Here we look at 14 films with (001) faces. Their work function and density of states near the Fermi level were calculated with LDA in GPAW 26.7.0 and are given in the table. The calculations start from structures that had already been relaxed with PBEsol.

```
crystal           crystal structure                     film  work function (eV)  DOS within 0.2 eV of the Fermi level (states/eV per atom)
Co2C(001)                      Pnnm                   11.4 Å                 5.0                                                      1.229
Ir(001)                         fcc                   15.3 Å                 5.9                                                      1.072
V(001)                          bcc                    8.9 Å                 4.0                                                      1.055
TiSi2(001)                     Fddd                    6.4 Å                 4.0                                                      0.886
Ti4Si3C(001)                      –   10 Å, C at the surface                 3.4                                                      0.741
PbBi(001)                 rock salt                   16.0 Å                 4.5                                                      0.738
MnAlGe(001)                  P4/nmm                   11.7 Å                 4.7                                                      0.709
Ba2RuO4(001)                 I4/mmm                   20.0 Å                 2.3                                                      0.577
Al(001)                         fcc                   14.1 Å                 4.3                                                      0.446
Li(001)                         fcc                   10.8 Å                 3.0                                                      0.440
Ba3GaPt2Si3(001)                  –  10 Å, Ga at the surface                 3.3                                                      0.436
NbC(001)                  rock salt                    6.7 Å                 3.9                                                      0.399
Mg2Zn(001)                        –  14 Å, Mg at the surface                 3.6                                                      0.366
Li9Al4(001)                     P-1                   15.4 Å                 3.0                                                      0.272
```

Crystals with a larger work function mostly have a higher density of states near the Fermi level as well. Not every pair fits. Mg2Zn(001) has a work function of 3.6 eV and Ba2RuO4(001) one of 2.3 eV, so the work function of Mg2Zn(001) is larger, but the density of states near the Fermi level of Mg2Zn(001) is lower: 0.366 states/eV per atom, compared with 0.577 states/eV per atom for Ba2RuO4(001).

A similar exception appears for Al(001) and Ti4Si3C(001). Here the work function of Al(001) is larger, 4.3 eV against 3.4 eV for Ti4Si3C(001), but the density of states near the Fermi level of Al(001) is lower: 0.446 states/eV per atom compared with 0.741 states/eV per atom. The density of states near the Fermi level spans from 0.272 states/eV per atom for Li9Al4(001) to 1.229 states/eV per atom for Co2C(001).